## Ionisation energy and band gap across a set of films with (11-20) faces

Each row of the table is one of 12 films with (11-20) faces. The columns hold ionisation energy and band gap. These were obtained from calculations with HSE06@PBE in GPAW 26.7.0. Before these calculations, the structures had been relaxed with PBEsol.

\begin{tabular}{lrrrr}
\hline
crystal & crystal structure & film & ionisation energy (eV) & band gap (eV) \\
\hline
InAlSb2(11-20) & R3m & 11.2 Å & 4.95 & 1.0 \\
AlGaSbP(11-20) & R3m & 8.2 Å & 5.30 & 1.4 \\
GaAlSb2(11-20) & P3m1 & 8.7 Å & 5.17 & 1.4 \\
SnPbTeSe(11-20) & R3m & 4.4 Å & 4.91 & 1.5 \\
HfSiC2(11-20) & R3m & 9.8 Å & 4.14 & 1.5 \\
AlBBiAs(11-20) & R3m & 3.9 Å & 5.26 & 1.7 \\
Cd2PI(11-20) & P3m1 & 10.9 Å & 5.44 & 1.7 \\
GaInS3(11-20) & R3c & 9.5 Å & 7.14 & 1.9 \\
Zn3Te2Se(11-20) & P3m1 & 6.3 Å & 5.88 & 2.4 \\
Cd2SeS(11-20) & P3m1 & 8.4 Å & 6.58 & 2.6 \\
CdS(11-20) & wurtzite & 10.3 Å & 6.72 & 2.7 \\
MgCdSeS(11-20) & P3m1 & 8.3 Å & 6.92 & 3.3 \\
\hline
\end{tabular}

Crystals with a higher ionisation energy mostly have a larger band gap as well. The tendency does not hold for every pair. For InAlSb2(11-20), the ionisation energy is higher than for HfSiC2(11-20) (4.95 eV and 4.14 eV), but the band gap is smaller (1.0 eV and 1.5 eV). A further exception concerns AlGaSbP(11-20) and SnPbTeSe(11-20). Of the two, AlGaSbP(11-20) has the higher ionisation energy: 5.30 eV compared with 4.91 eV. Yet the band gap of AlGaSbP(11-20) is smaller than that of SnPbTeSe(11-20): 1.4 eV compared with 1.5 eV. Averaged over the 4 crystals that contain sulfur, the ionisation energy is 6.84 eV. Averaged over the others, it is 5.13 eV. The highest ionisation energy in the table is that of GaInS3(11-20), 7.14 eV. The lowest is that of HfSiC2(11-20), 4.14 eV.